## Band gaps for crystals of space group R-3m that contain carbon

This table holds calculated band gaps for 18 crystals of space group R-3m that contain carbon. The method was LDA, and the program was GPAW. Geometry relaxation was done separately, using r2SCAN. Mean atomic mass is a property of the formula, not an output of the calculations.

```
crystal    mean atomic mass (u)  band gap (eV)
TiNbC2                       41           0.00
Al4C3                        21           1.33
TiCrC2                       31           0.00
TiMoC2                       42           0.00
CdCN2                        38           2.15
MgCN2                        16           0.57
TiVC2                        31           0.00
K2CaC2O6                     22           4.21
K2SrC2O6                     26           3.67
MgSn3C4N8                    34           0.66
LiMoC2                       32           0.00
K2MgC2O6                     20           3.96
HfTaC2                       96           0.00
WMoC2                        76           0.00
Ca3MgC4N8                    19           3.32
VMoC2                        43           0.00
MgZn3C4N8                    24           1.88
CaC2                         21           2.55
```

In most cases, where the band gap is larger, the mean atomic mass is lower. Not all pairs follow the trend. K2SrC2O6 has a larger band gap than MgCN2 (3.67 eV vs. 0.57 eV). Its mean atomic mass is higher, though: 26 u vs. 16 u. Among the 3 crystals that contain potassium, the mean band gap is 3.95 eV. Among the others it is 0.83 eV.